Using SevenNet-0 as implemented in SevenNet 0.13.0, we computed the formation energy, elastic constant C13 and bulk modulus of 13 crystals that contain gold. The table below summarizes these values. No calculation is needed for the mean atomic mass, which follows from the formula of each crystal.

| crystal | structure | formation energy (eV/atom) | C13 (GPa) | mean atomic mass (u) | bulk modulus (GPa) |
|---|---|---|---|---|---|
| AuSbTe2 | P3m1 | −0.080 | 31 | 143.48 | 36 |
| InAuSn | P4/nmm | −0.215 | 42 | 143.50 | 48 |
| AlAuSe2 | P6_3/mmc | −0.561 | 47 | 95.47 | 58 |
| BaAuSi2Ge | I4mm | −0.390 | 52 | 92.62 | 61 |
| La3Au4 | R-3 | −0.870 | 56 | 172.09 | 67 |
| CuAuSn2 | P-3m1 | −0.124 | 60 | 124.48 | 75 |
| InAg2Au | P3m1 | −0.001 | 73 | 131.88 | 72 |
| Tl2AgAuO4 | P-6m2 | −0.505 | 77 | 97.20 | 88 |
| LaAuSi | I4_1md | −0.847 | 79 | 121.32 | 89 |
| Ni2AuSn3 | P6_3/mmc | −0.267 | 81 | 111.75 | 95 |
| La2Co3AuSi4 | P-4m2 | −0.679 | 102 | 76.39 | 119 |
| AlAuO2 | R-3m | −1.913 | 127 | 63.99 | 178 |
| MgAuPt4 | P-6 | −0.316 | 154 | 166.93 | 182 |

The bulk modulus ranges from 36 GPa for AuSbTe2 up to 182 GPa for MgAuPt4. The elastic constant C13 and the bulk modulus largely move together, so a higher elastic constant C13 mostly comes with a higher bulk modulus. Compare InAg2Au with CuAuSn2. The elastic constant C13 is higher for InAg2Au (73 GPa against 60 GPa), but the bulk modulus of InAg2Au is lower (72 GPa against 75 GPa).